## Calculated densities of states near the Fermi level of crystals that contain silicon

This table gives densities of states near the Fermi level for 12 crystals that contain silicon. Calculations done in Quantum ESPRESSO 7.5 at the rVV10 level. Geometry came from an earlier relaxation with r2SCAN, not with the method used here. Mean atomic mass was taken from the chemical formula. No calculation involved.

\begin{tabular}{lrr}
\hline
crystal & mean atomic mass (u) & DOS within 0.2 eV of the Fermi level (states/eV per atom) \\
\hline
ZrHfTaSi (Pm) & 119.7 & 0.911 \\
TaMoSi2 (R-3m) & 83.3 & 0.900 \\
TaWSi2 (R-3m) & 105.2 & 0.735 \\
RuSi (Pnma) & 64.6 & 0.691 \\
LiPtSi (half-Heusler) & 76.7 & 0.444 \\
PtSiPb (half-Heusler) & 143.5 & 0.433 \\
CdPtSi (half-Heusler) & 111.9 & 0.431 \\
TaWSi2C4 (P3m1) & 58.6 & 0.398 \\
ZnPtSi (half-Heusler) & 96.2 & 0.393 \\
ZrHfSiGe (Pm) & 92.6 & 0.312 \\
TiTaSi2C4 (P3m1) & 41.6 & 0.298 \\
PtSi (Pnma) & 111.6 & 0.243 \\
\hline
\end{tabular}

Sorting by density of states near the Fermi level says little about mean atomic mass here. Density of states near the Fermi level runs from 0.243 states/eV per atom for PtSi up to 0.911 states/eV per atom for ZrHfTaSi.